**Calculated effective electron mass and band gap of crystals that contain barium**

For 10 crystals that contain barium, the effective electron mass and band gap were calculated with PBEsol, using CP2K, and the results are collected in the following table. All structures used here had been relaxed beforehand, with PBE. The column of mean atomic masses was derived from the formulas, not from the calculations.

```
crystal                 electron mass (mₑ)  mean atomic mass (u)  band gap (eV)
BaMgC2O6 (R-3c)                        1.1                 28.17          4.508
Ba2CaTi3O9 (Amm2)                      0.8                 40.16          2.211
BaCaZr2O6 (P4/mmm)                     0.5                 45.59          3.113
BaHfAl2O6 (R3)                         0.4                 46.58          4.188
BaZrO3 (I4/mcm)                        0.5                 55.31          3.001
Ba3HfTi2O9 (Amm2)                      0.8                 55.35          2.164
Ba2SrSn3O9 (P-3m1)                     0.1                 57.49          0.432
Ba4ZrHfSn2O12 (I4/mmm)                 0.3                 62.42          1.868
Ba3ZrSnPbO9 (Amm2)                     0.2                 64.87          0.723
BaSn3Pb2O9 (P4/mmm)                    0.2                 70.12          0.544
```

A tendency can be seen in the table: where the band gap is larger, the mean atomic mass is usually lower. If BaHfAl2O6 is compared with Ba2CaTi3O9, the tendency is seen to be reversed. The band gap of BaHfAl2O6 (4.188 eV) is larger than that of Ba2CaTi3O9 (2.211 eV), whereas its mean atomic mass (46.58 u) is higher than that of Ba2CaTi3O9 (40.16 u).

The band gap ranges from 0.432 eV for Ba2SrSn3O9 to 4.508 eV for BaMgC2O6. The 4 crystals that contain tin have a mean band gap of 0.892 eV, whereas the mean for the others is 3.197 eV.